**Calculated minimum direct gap and effective electron mass of crystals of four elements**

We consider 10 crystals of four elements. For each of them, minimum direct gap and effective electron mass were calculated with SCAN, using GPAW. The geometries used here come from an earlier relaxation with PBE.

| crystal | structure | minimum direct gap (eV) | electron mass (mₑ) |
|---|---|---|---|
| AgHgAsS3 | Cc | 1.49 | 0.54 |
| AlGa2SbP2 | I-4m2 | 0.66 | 0.10 |
| Sr2ZrTiO6 | Fm-3m | 2.89 | 0.66 |
| AlGaInN3 | Cm | 1.62 | 0.18 |
| KNaLi2Se2 | P4mm | 2.75 | 0.29 |
| SrAgAsS3 | Cc | 2.32 | 0.72 |
| AlGaIn2O6 | R3 | 2.56 | 0.24 |
| BeCd3Se2S2 | P3m1 | 1.38 | 0.16 |
| Cd3SnSe2S2 | P3m1 | 1.11 | 0.24 |
| Ca2ZrTiO6 | Fm-3m | 2.95 | 0.65 |

The minimum direct gap and the effective electron mass go roughly hand in hand here. A larger minimum direct gap generally comes with a larger effective electron mass. An example against the trend is AlGaIn2O6 compared with AgHgAsS3. With 2.56 eV against 1.49 eV, AlGaIn2O6 has the larger minimum direct gap. Its effective electron mass, however, is smaller: 0.24 mₑ against 0.54 mₑ. For Ca2ZrTiO6 the minimum direct gap is 2.95 eV, the largest value in the table. For AlGa2SbP2 it is 0.66 eV, the smallest value. Some crystals here contain oxygen, namely 3 of them. Their minimum direct gap averages 2.80 eV. The rest average 1.62 eV.